**Crystals that contain antimony and their effective electron mass and band gap**

The effective electron mass and band gap of 14 crystals that contain antimony were calculated with PBE+D3(BJ) in GPAW with local orbitals, and the results are collected in the following table. The mean atomic mass listed in the table is obtained from the formula and does not depend on the calculations.

| crystal | electron mass (mₑ) | mean atomic mass (u) | band gap (eV) |
|---|---|---|---|
| BiSbTe3 (Pmc2_1) | 0.09 | 142.71 | 0.38 |
| Sb2TeSeS (R3m) | 0.12 | 96.43 | 0.40 |
| CuSbP2Se6 (P-31c) | 0.13 | 72.11 | 0.46 |
| Bi2Sb2Te2Se3S (Pm) | 0.13 | 118.57 | 0.57 |
| BiSbTeSe2 (R3m) | 0.13 | 123.26 | 0.39 |
| BiSbTeSeS (R3m) | 0.15 | 113.87 | 0.73 |
| BiSbTeS2 (R3m) | 0.16 | 104.49 | 0.88 |
| InBi2SbSe6 (Cm) | 0.23 | 112.84 | 0.47 |
| InBi2SbTeSe5 (Cm) | 0.26 | 117.70 | 0.36 |
| Sb8Se5S7 (Pm) | 0.36 | 79.67 | 0.90 |
| Sb4Se5S (Pmn2_1) | 0.37 | 91.40 | 0.82 |
| Sb2S3 (Pnma) | 0.52 | 67.94 | 1.23 |
| Sb8SeS11 (Pm) | 0.55 | 70.29 | 1.13 |
| NaSbI2Cl2 (P3m1) | 0.80 | 78.24 | 1.24 |

Effective electron mass and band gap are positively correlated in this set: crystals whose effective electron mass is larger mostly have a larger band gap. One exception concerns InBi2SbTeSe5 and Bi2Sb2Te2Se3S. The effective electron mass is larger for InBi2SbTeSe5 (0.26 mₑ) than for Bi2Sb2Te2Se3S (0.13 mₑ), whereas the band gap is smaller for InBi2SbTeSe5 (0.36 eV) than for Bi2Sb2Te2Se3S (0.57 eV). The largest effective electron mass in the table belongs to NaSbI2Cl2 (0.80 mₑ), the smallest effective electron mass to BiSbTe3 (0.09 mₑ).